For 15 crystals that contain copper, the table gives formation energy and mean nearest-neighbour distance. The values come from r2SCAN calculations that I run in VASP 6.6.1. Unlike the other columns, the mean atomic mass follows directly from the formula.

```
crystal     structure  mean atomic mass (u)  formation energy (eV/atom)  mean nearest-neighbour distance (Å)
CuO          P6_3/mmc                 39.77                      -0.444                                1.836
In3Cu5O4           C2                 60.52                      -0.531                                1.949
SrCu4CS         P-6m2                 55.12                       0.423                                2.095
CuS2             Pa-3                 42.56                      -0.210                                2.159
Cu2GeSe3           Cc                 72.77                      -0.300                                2.385
Al7CoCu4         Cmm2                 41.83                      -0.103                                2.404
CuRh2Se4       spinel                 83.61                      -0.484                                2.420
CdCu2GeSe4      I-42m                 78.50                      -0.420                                2.440
Cu2HgSnSe4        I-4                 95.28                      -0.330                                2.467
AlCu6Bi          Pmm2                 77.15                       0.051                                2.543
AlCu2Ag            Pm                 65.49                      -0.008                                2.582
In4CoCu7        P-3m1                 80.25                       0.092                                2.623
CuIr          WC type                127.88                       0.118                                2.643
CuAu        CsCl type                130.26                      -0.053                                2.662
InCu2Au2Sn       I4mm                125.76                      -0.115                                2.692
```

The mean nearest-neighbour distance ranges from 1.836 Å for CuO up to 2.692 Å for InCu2Au2Sn. I see a tendency for the mean nearest-neighbour distance to be larger in crystals whose mean atomic mass is higher. CuRh2Se4 and AlCu2Ag go against this: CuRh2Se4 has the higher mean atomic mass (83.61 u against 65.49 u), yet its mean nearest-neighbour distance is smaller, 2.420 Å against 2.582 Å. In3Cu5O4 and Al7CoCu4 break the trend too: In3Cu5O4 has the higher mean atomic mass (60.52 u against 41.83 u), yet its mean nearest-neighbour distance of 1.949 Å is smaller than the 2.404 Å of Al7CoCu4.

These calculations do not show whether all of these crystals can be made, and some of them exist only on paper.